**Calculated mean nearest-neighbour distance, effective electron mass, formation energy and effective hole mass of crystals of two elements**

The table below summarises the mean nearest-neighbour distance, effective electron mass, formation energy and effective hole mass of 18 crystals of two elements. All values were obtained from LDA calculations performed in SIESTA.

| crystal | structure | mean nearest-neighbour distance (Å) | electron mass (mₑ) | formation energy (eV/atom) | hole mass (mₑ) |
|---|---|---|---|---|---|
| TiO2 | C2/m | 1.8391 | 1.88 | -3.5320 | 3.71 |
| WO3 | P6/mmm | 1.8944 | 0.23 | -2.5128 | 1.77 |
| SrSe | rock salt | 3.0671 | 0.35 | -2.2599 | 0.38 |
| SnO2 | rutile | 2.0623 | 0.16 | -1.9142 | 1.41 |
| ZnO | wurtzite | 1.9422 | 0.17 | -1.7421 | 0.51 |
| Sn3O4 | P2_1/c | 2.0850 | 0.54 | -1.7212 | 1.25 |
| BN | Fmm2 | 1.4467 | 0.45 | -1.7131 | 0.90 |
| CO2 | I-4m2 | 1.3896 | 1.15 | -1.3078 | 2.01 |
| ZnS | R3m | 2.3086 | 0.17 | -0.9752 | 0.39 |
| ZnS | zinc blende | 2.2920 | 0.17 | -0.8767 | 0.36 |
| MoSe2 | P6_3/mmc | 2.5278 | 0.52 | -0.6899 | 0.89 |
| MoSe2 | R3m | 2.5281 | 0.55 | -0.6879 | 0.89 |
| Li3Sb | P6_3/mmc | 2.6462 | 0.27 | -0.6802 | 0.47 |
| ZnSe | wurtzite | 2.4368 | 0.10 | -0.5780 | 0.26 |
| GaSe | R3m | 2.4378 | 0.09 | -0.5670 | 0.17 |
| GaP | wurtzite | 2.3439 | 0.17 | -0.3885 | 0.25 |
| Li2P3 | C2/m | 2.2735 | 0.30 | -0.3374 | 0.69 |
| GaAs | zinc blende | 2.4411 | 0.02 | -0.3330 | 0.06 |

In broad terms, the effective electron mass tends to be larger where the effective hole mass is larger. One exception is SnO2 relative to SrSe. The effective hole mass is 1.41 mₑ for SnO2 and 0.38 mₑ for SrSe, but the effective electron mass of SnO2, 0.16 mₑ, is smaller than the 0.35 mₑ of SrSe. A mean effective electron mass of 0.69 mₑ is obtained for the 6 crystals that contain oxygen, as opposed to 0.26 mₑ for the rest of the set.